In the unnamed code, with r2SCAN+D3(BJ), the band gaps were calculated for 9 crystals that contain germanium, and the table reports the results. Before these calculations, all structures were relaxed with r2SCAN. From the formula alone follows the mean atomic mass, which is therefore not a calculated quantity.

\begin{tabular}{lrrr}
\hline
crystal & structure & band gap (eV) & mean atomic mass (u) \\
\hline
Al2Ga2GeO8 & C2/m & 3.79 & 30.3 \\
HfGeO4 & Pmn2\_1 & 2.82 & 52.5 \\
Ti3GeN4O2 & P1 & 2.65 & 30.4 \\
ZnGeO3 & R3c & 2.46 & 37.2 \\
SiGeSnN4 & P2\_1/m & 2.25 & 39.4 \\
TiGeO4 & Pmn2\_1 & 2.10 & 30.7 \\
Si3Ge11 & Cm & 0.67 & 63.1 \\
ReGe2 & C2/m & 0.00 & 110.5 \\
HfGeSe4 & I4\_1/a & 0.00 & 94.5 \\
\hline
\end{tabular}

Although the mean atomic mass of Al2Ga2GeO8 (30.3 u) is close to that of TiGeO4 (30.7 u), the band gaps are clearly apart, 3.79 eV and 2.10 eV. Taken over the whole table, a smaller band gap is mostly found together with a higher mean atomic mass.

The tendency does not hold for HfGeO4 and TiGeO4. Of the two, HfGeO4 has the higher mean atomic mass (52.5 u against 30.7 u), while its band gap is larger: 2.82 eV against 2.10 eV. Averaged over the 5 crystals that contain oxygen, the band gap comes to 2.76 eV. For the others the mean is 0.73 eV.